The effective electron mass, formation energy and volume per atom given here for 7 crystals that contain vanadium are results of WC calculations carried out with SIESTA 5.4.2.

```
crystal,structure,electron mass (mₑ),formation energy (eV/atom),volume per atom (Å³)
VZn3N3,P6_3/mmc,0.16,-0.4932,11.779
Mg3VN3,Cmcm,0.20,-1.1289,11.999
VTlF8,Amm2,0.44,-2.3916,13.703
LuScV2O8,I-4m2,1.06,-3.1556,12.171
Ta2NbVO10,Amm2,1.13,-2.6717,16.218
Ta3VO10,Amm2,1.26,-2.7225,16.211
Sr3V2O8,R-3m,1.97,-3.0442,13.917
```

Where the volume per atom is larger, the effective electron mass is usually larger too. Ta2NbVO10 does not follow this tendency. Compared with Sr3V2O8, it has the larger volume per atom (16.218 Å³ against 13.917 Å³), but the smaller effective electron mass (1.13 mₑ against 1.97 mₑ). The effective electron mass ranges from 0.16 mₑ for VZn3N3 to 1.97 mₑ for Sr3V2O8.